The table lists the lattice parameter a and lattice parameter b of 12 crystals of space group Amm2 that contain antimony, which we calculate with PBE+D3(BJ) in CP2K 2026.2. The formula alone fixes the mean atomic mass, so the calculations do not affect it.

| crystal | mean atomic mass (u) | a (Å) | b (Å) |
|---|---|---|---|
| Al4Sb3As | 68.5 | 4.27 | 8.552 |
| In4Sb3As | 112.4 | 4.57 | 9.142 |
| B4Sb3As | 60.4 | 3.63 | 7.266 |
| Al2In2Sb3As | 90.5 | 4.40 | 8.857 |
| Ga3InSb3As | 95.5 | 4.36 | 8.686 |
| Ga3InSb4 | 101.4 | 4.43 | 8.872 |
| Ga4Sb3As | 89.9 | 4.28 | 8.552 |
| GaIn3Sb2P2 | 90.0 | 4.31 | 8.709 |
| Ga2In2Sb3As | 101.2 | 4.40 | 8.856 |
| Ga3InSb2As2 | 89.7 | 4.25 | 8.558 |
| GaIn3Sb4 | 112.7 | 4.56 | 9.164 |
| AlGaIn2Sb3As | 95.8 | 4.41 | 8.861 |

The lattice parameter a ranges from 3.63 Å for B4Sb3As to 4.57 Å for In4Sb3As. Crystals with a larger lattice parameter a mostly have a higher mean atomic mass as well. One exception involves Al4Sb3As and Ga3InSb2As2. The lattice parameter a of Al4Sb3As is larger (4.27 Å against 4.25 Å), but its mean atomic mass is lower (68.5 u against 89.7 u). A lattice parameter a of 4.27 Å for Al4Sb3As and 4.25 Å for Ga3InSb2As2 puts the two close together, but the mean atomic mass sets them apart: 68.5 u against 89.7 u. The mean lattice parameter a reaches 4.41 Å among the 9 crystals that contain indium and 4.06 Å among the rest. In B4Sb3As 3.63 Å, Al4Sb3As 4.27 Å, Ga4Sb3As 4.28 Å, In4Sb3As 4.57 Å, each step down the group raises the lattice parameter a.